Values of effective hole mass and linear thermal expansion coefficient at 300 K in crystals that contain zirconium

We computed the effective hole mass and linear thermal expansion coefficient at 300 K of 10 crystals that contain zirconium at the PBEsol level in VASP, and the table gathers the values. The mean atomic mass needs no calculation beyond the formula of each crystal.

| crystal | hole mass (mₑ) | linear thermal expansion at 300 K (×10⁻⁶/K) | mean atomic mass (u) |
|---|---|---|---|
| ZrCoSb (half-Heusler) | 1.225 | 7.5 | 90.6 |
| ZrCoP (half-Heusler) | 1.217 | 7.1 | 60.4 |
| ZrTi3Ni4Sn4 (P-43m) | 0.852 | 8.4 | 78.7 |
| ZrTiNi2Sn2 (P-4m2) | 0.769 | 8.4 | 82.3 |
| Zr3TiNi4Sn4 (P-43m) | 0.694 | 8.2 | 85.9 |
| Zr3HfNi4Sn4 (P-43m) | 0.604 | 8.0 | 96.8 |
| ZrNiGe (half-Heusler) | 0.595 | 7.8 | 74.2 |
| ZrPdSn (half-Heusler) | 0.578 | 7.8 | 105.5 |
| ZrHf3Ni4Sn4 (P-43m) | 0.570 | 7.9 | 111.4 |
| ZrPdGe (half-Heusler) | 0.522 | 7.6 | 90.1 |

The linear thermal expansion coefficient at 300 K and the mean atomic mass vary largely independently of each other across the table. Averaged over the 3 crystals that contain titanium, the linear thermal expansion coefficient at 300 K is 8.3 ×10⁻⁶/K. For the remaining crystals it is 7.7 ×10⁻⁶/K.